### Table of Poisson's ratio, bulk modulus and elastic constant C11 for crystals that contain tin

Below are calculated Poisson's ratio, bulk modulus and elastic constant C11 for 17 crystals that contain tin. Method: PBEsol, program: VASP.

```
crystal       structure  Poisson's ratio  bulk modulus (GPa)  C11 (GPa)
TiSnS4              I-4            0.231                  15      22.91
Sn2SbBr           P-6m2            0.324                  38      51.38
KInSn      half-Heusler            0.262                  26      52.63
SrSnP            P4/nmm            0.267                  46      74.34
CdSnP2            I-42d            0.299                  65      91.34
YAg2Sn          Heusler            0.399                  86      92.96
Ge2SnTe3           P3m1            0.206                  42      95.80
SnPb2SeS2        I4/mmm            0.273                  58      98.08
Cu2ZnSnS4         I-42m            0.330                  79     103.26
AgPdSn2           P-3m1            0.383                  93     111.66
CuSn2          fluorite            0.419                  73     115.42
Si2Sn              P3m1            0.251                  69     126.00
Si2GeSn           P-4m2            0.232                  70     134.79
Si3Ge2Sn           P3m1            0.229                  72     141.48
Sn3N4            P6_3/m            0.371                 114     143.59
Sr2ZrSnO6        P4/mmm            0.259                 162     283.37
Ba2RuSnO6         Fm-3m            0.256                 163     308.63
```

Bulk modulus and elastic constant C11 tend to move together here. The crystals with a higher bulk modulus mostly show a higher elastic constant C11. This does not hold for YAg2Sn and Si2Sn, though: the bulk modulus of YAg2Sn is higher (86 GPa compared with 69 GPa), yet its elastic constant C11 is lower than that of Si2Sn (92.96 GPa compared with 126.00 GPa). The same thing happens with AgPdSn2 and Si3Ge2Sn. With 93 GPa, AgPdSn2 has the higher bulk modulus (against 72 GPa for Si3Ge2Sn), but its elastic constant C11 is lower: 111.66 GPa against 141.48 GPa. Ba2RuSnO6 has the highest bulk modulus in the table at 163 GPa, and TiSnS4 the lowest at 15 GPa.